Table of density, volume per atom and band gap for crystals that contain magnesium

Here we list 11 crystals that contain magnesium together with their density, volume per atom and band gap. The values are results of r2SCAN+rVV10 calculations that we run in VASP 6.6.1. The formula gives the mean atomic mass, so no calculation enters it.

```json
[
  {"crystal": "MgO (rock salt)", "mean atomic mass (u)": 20.15, "density (g/cm³)": 3.65, "volume per atom (Å³)": 9.17, "band gap (eV)": 5.745},
  {"crystal": "LiMgBO3 (C2/c)", "mean atomic mass (u)": 15.01, "density (g/cm³)": 2.81, "volume per atom (Å³)": 8.85, "band gap (eV)": 5.537},
  {"crystal": "Mg2SO (P4/mmm)", "mean atomic mass (u)": 24.17, "density (g/cm³)": 2.94, "volume per atom (Å³)": 13.66, "band gap (eV)": 3.982},
  {"crystal": "Mg2SeS (P-4m2)", "mean atomic mass (u)": 39.91, "density (g/cm³)": 2.75, "volume per atom (Å³)": 24.13, "band gap (eV)": 3.436},
  {"crystal": "MgZn2O3 (P-3m1)", "mean atomic mass (u)": 33.84, "density (g/cm³)": 5.90, "volume per atom (Å³)": 9.53, "band gap (eV)": 2.591},
  {"crystal": "MgCdS2 (R3m)", "mean atomic mass (u)": 50.21, "density (g/cm³)": 3.51, "volume per atom (Å³)": 23.74, "band gap (eV)": 2.393},
  {"crystal": "MgSiN2 (R3m)", "mean atomic mass (u)": 20.10, "density (g/cm³)": 3.11, "volume per atom (Å³)": 10.74, "band gap (eV)": 2.111},
  {"crystal": "MgCdSe2 (P-4m2)", "mean atomic mass (u)": 73.66, "density (g/cm³)": 4.50, "volume per atom (Å³)": 27.19, "band gap (eV)": 2.022},
  {"crystal": "SrMgSe2 (P4/mmm)", "mean atomic mass (u)": 67.47, "density (g/cm³)": 4.29, "volume per atom (Å³)": 26.10, "band gap (eV)": 1.544},
  {"crystal": "BaMg2As2 (P-3m1)", "mean atomic mass (u)": 67.16, "density (g/cm³)": 4.17, "volume per atom (Å³)": 26.71, "band gap (eV)": 1.396},
  {"crystal": "MgTiGe2O5 (P3m1)", "mean atomic mass (u)": 33.05, "density (g/cm³)": 3.92, "volume per atom (Å³)": 13.99, "band gap (eV)": 0.449}
]
```

The table places MgO at one end of the band gap range, with 5.745 eV, and MgTiGe2O5 at the other, with 0.449 eV. The table shows a tendency for band gap to fall where volume per atom rises. One departure is seen for Mg2SeS, whose volume per atom of 24.13 Å³ is larger than the 10.74 Å³ of MgSiN2, while its band gap of 3.436 eV is larger than the 2.111 eV of MgSiN2. MgCdSe2 and MgTiGe2O5 likewise go against it. With 27.19 Å³, MgCdSe2 has a larger volume per atom than MgTiGe2O5 with 13.99 Å³, yet the band gap of MgCdSe2 (2.022 eV) is larger than that of MgTiGe2O5 (0.449 eV). For the 5 crystals that contain oxygen, the mean band gap is 3.661 eV. For all others it is 2.150 eV.